# Minimum direct gaps computed for a set of crystals that contain aluminium

For this entry we calculated the minimum direct gaps of 9 crystals that contain aluminium, using LDA as implemented in CP2K 2026.2. We did not relax the structures again here. They come from an earlier relaxation with PBEsol. No calculation is needed for the mean atomic mass: it follows from the chemical formula.

```
crystal     structure  minimum direct gap (eV)  mean atomic mass (u)
Y2ScAlO6        P-6m2                     3.00                  34.6
CdAl2O4        spinel                     2.71                  32.9
Sc3Zn2AlO8       R-3m                     3.18                  30.0
ScAlN2          P-4m2                     2.80                  25.0
Al3InN4            Pm                     2.19                  31.5
Al4InSb5          R3m                     0.80                  83.2
GaAl3N4            Cm                     3.54                  25.8
ScAlGaInN4       Imma                     1.99                  39.1
InAlSb2          P3m1                     0.34                  96.3
```

No crystal in the table has a minimum direct gap above that of GaAl3N4 (3.54 eV) or below that of InAlSb2 (0.34 eV). Crystals with a larger minimum direct gap tend to have a lower mean atomic mass, though this is a tendency and not a strict rule. Take Y2ScAlO6 (minimum direct gap 3.00 eV, mean atomic mass 34.6 u) and Al3InN4 (minimum direct gap 2.19 eV, mean atomic mass 31.5 u). The first has the larger minimum direct gap, but its mean atomic mass is higher, which goes against the trend. If we take only the 4 crystals that contain indium, the minimum direct gap averages 1.33 eV. Over the remaining crystals it averages 3.05 eV.